### Crystals that contain sodium with their computed elastic constant C12, elastic constant C44, elastic constant C13 and volume per atom

Listed are 17 crystals that contain sodium together with their elastic constant C12, elastic constant C44, elastic constant C13 and volume per atom. The numbers come from calculations with PBEsol, run in SIESTA.

```
crystal,structure,C12 (GPa),C44 (GPa),C13 (GPa),volume per atom (Å³)
Na3Sb,P6_3/mmc,15,9.20,5,29.045
Na3P,P6_3/mmc,20,12.10,7,23.192
BaNa2IN,P4/mmm,25,19.66,11,25.882
BaNa2BrN,P4/mmm,19,17.94,11,24.603
KNaTe,P4/nmm,7,9.22,13,34.203
NaGe2,CdI2 type,25,10.27,16,23.478
BaNa4S2Cl2,P4/mmm,16,4.10,17,29.514
NaN3,R-3m,15,1.14,22,14.673
NaAsSe2,R-3m,24,25.76,27,22.949
NaBiSe2,R-3m,24,26.89,27,26.706
NaAgO,P4/mmm,31,20.26,28,15.359
NaMg2AlTe4,I-42m,29,13.41,29,33.954
NaNbSe2,P6_3/mmc,40,36.69,35,20.260
NaMg2AlSe4,I-42m,34,20.60,37,26.481
NaAlO2,R-3m,85,72.23,39,9.550
NaNbS2,P6_3/mmc,53,44.71,40,17.606
KNaNb2O6,R3m,119,0.72,96,12.596
```

As a rough rule in this set, the higher the elastic constant C13, the higher the elastic constant C12, with some pairs breaking the pattern. The trend does not hold for NaN3 compared with BaNa2IN. Although NaN3 has the higher elastic constant C13, 22 GPa against 11 GPa, its elastic constant C12 of 15 GPa is lower than the 25 GPa of BaNa2IN. KNaTe is another exception. Its elastic constant C13 is higher than that of Na3P (13 GPa against 7 GPa), yet its elastic constant C12, at 7 GPa, is lower than the 20 GPa of Na3P. Among these crystals, 3 contain oxygen. Their mean elastic constant C12 is 78 GPa, while the rest have a mean elastic constant C12 of 25 GPa. The elastic constant C12 spans a range from 7 GPa for KNaTe up to 119 GPa for KNaNb2O6, which mark the lowest and highest values in the set.

Not every crystal here has been made, and these calculations cannot tell which ones can be. Some exist only on paper.